**Computed change in volume per atom and distance to the site's neighbours across point defects in crystals that contain aluminium**

The following table gathers 19 point defects in crystals that contain aluminium, together with their change in volume per atom and distance to the site's neighbours as calculated at the PET-OMAD-S level in UPET 0.3.1.

| crystal | crystal structure | defect | change in volume (%) | mean distance to neighbours (Å) |
|---|---|---|---|---|
| AlGaAsN | Pmm2 | 12.5% C | 0.33 | 2.00 |
| AlGa5N6 | R3 | Zn-doped, cell of 24 atoms | 0.51 | 2.01 |
| GaAlN2 | P3m1 | In-doped, cell of 36 atoms | 1.85 | 2.10 |
| Al4C3 | R-3m | Pb-doped, cell of 28 atoms | 3.92 | 2.14 |
| TiNbAlC | P-3m1 | 12.5% N | −0.41 | 2.16 |
| AlAgO2 | P6_3/mmc | 6.25% S | 4.15 | 2.25 |
| Al3GaAs2P2 | Pm | 25% Si | 0.41 | 2.41 |
| AlGa2P3 | Imm2 | 6.67% S | 0.03 | 2.44 |
| Al4CoNi3 | R-3m | Cu-doped, cell of 32 atoms | 0.77 | 2.51 |
| Al4GaAs5 | Cm | 8.33% Cd | 1.40 | 2.59 |
| AlRe3 | Cmcm | Ga-doped, cell of 24 atoms | 0.06 | 2.68 |
| Al4Ni3Pt | R3 | 6.25% Ga | 0.07 | 2.69 |
| La2Al3In | Pmm2 | 8.33% Zn | −0.26 | 2.69 |
| Al12W | Im-3 | Mo-doped, cell of 52 atoms | −0.04 | 2.71 |
| Al4CuPt3 | R3 | 6.25% Cd | 1.22 | 2.72 |
| MnAl12 | Im-3 | In-doped, cell of 26 atoms | 1.91 | 2.85 |
| Al | P6_3/mmc | Ge-doped, +2% biaxial strain in the (0001) plane, cell of 36 atoms | 0.07 | 2.88 |
| Li3Al2 | R-3m | 12.5% Zn | −1.22 | 2.89 |
| Ti3Al2Mo3C4 | P3m1 | 12.5% Sn | 0.87 | 2.92 |

Of all the crystals here, AlAgO2 with 6.25% S has the largest change in volume per atom (4.15 %), while Li3Al2 with 12.5% Zn has the smallest (−1.22 %). A plot of the distance to the site's neighbours against the change in volume per atom would show the points scattered without a clear trend.